Computed mean nearest-neighbour distance and density of crystals that contain lutetium

This page collects the mean nearest-neighbour distance and density of 10 crystals that contain lutetium, as calculated with PBEsol in VASP 6.6.1. Unlike the other columns, the mean atomic mass comes straight from the formula rather than from the calculations.

| crystal | mean atomic mass (u) | mean nearest-neighbour distance (Å) | density (g/cm³) |
|---|---|---|---|
| LuYIn6 (P4/mmm) | 119.10 | 3.20 | 8.424 |
| LuNbMo4 (F-43m) | 108.61 | 2.80 | 10.261 |
| Lu2CuAgS4 (Pm) | 81.20 | 2.41 | 6.732 |
| LuGaN2 (R-3m) | 68.18 | 2.21 | 10.133 |
| Lu2O3 (Ia-3) | 79.59 | 2.17 | 9.870 |
| KLuIrO4 (I4mm) | 67.18 | 2.06 | 8.807 |
| LuMg2B6 (Cmmm) | 32.05 | 2.02 | 5.312 |
| LuAlO3 (P2_1/m) | 49.99 | 1.97 | 7.533 |
| LuNbO4 (C2/c) | 55.31 | 1.95 | 7.834 |
| LuYB8 (Pmc2_1) | 35.04 | 1.88 | 5.950 |

On the whole, crystals with a higher mean atomic mass also have a larger mean nearest-neighbour distance, though the trend is not strict. This does not hold for LuNbO4 and LuMg2B6. The mean atomic mass of LuNbO4 is higher (55.31 u against 32.05 u), but its mean nearest-neighbour distance of 1.95 Å is smaller than the 2.02 Å of LuMg2B6. The mean nearest-neighbour distance is largest for LuYIn6 and smallest for LuYB8, at 3.20 Å and 1.88 Å respectively.